For 12 point defects in crystals that contain fluorine, the distance to the site's neighbours, change in volume per atom and maximum gap near the Fermi level given below were calculated with PBEsol in Quantum ESPRESSO.

```
crystal     crystal structure                                                                defect  mean distance to neighbours (Å)  change in volume (%)  max. gap near the Fermi level (eV)
LiF                    I4/mmm                      6.25% O, −1.6% biaxial strain in the (001) plane                             2.03                  0.89                               7.061
RbYF4                    R-3m                                            Zr-doped, cell of 24 atoms                             2.25                 -1.38                               6.490
Rb2Zr3OF12               R-3m                                             K-doped, cell of 36 atoms                             2.79                 -1.26                               5.708
BaLiF3       cubic perovskite                                            Co-doped, cell of 40 atoms                             2.10                  1.45                               4.579
MgF2                   P3_121                                                               16.7% O                             1.96                  3.36                               3.951
AlTlF4                 P4/mmm                                                               6.25% O                             1.88                 -0.89                               3.190
SrHF                    I-4m2  Se-doped, +0.75% biaxial strain in the (001) plane, cell of 24 atoms                             2.76                  5.16                               3.175
CsCdF3       cubic perovskite                                                               4.17% O                             2.21                  0.05                               2.633
K9Te3H2F                P-3m1                                            Cl-doped, cell of 30 atoms                             3.59                  3.01                               1.969
TlAgGeF6                F-43m                                             V-doped, cell of 36 atoms                             1.85                  0.13                               1.472
PbF2                     Immm                        25% O, +1.6% biaxial strain in the (110) plane                             2.63                  1.41                               1.456
AlPbS2F                P4/mmm                                                                 25% O                             1.78                 -0.42                               0.540
```

The maximum gap near the Fermi level ranges from 0.540 eV for AlPbS2F with 25% O to 7.061 eV for LiF with 6.25% O. No consistent trend links the maximum gap near the Fermi level to the change in volume per atom here.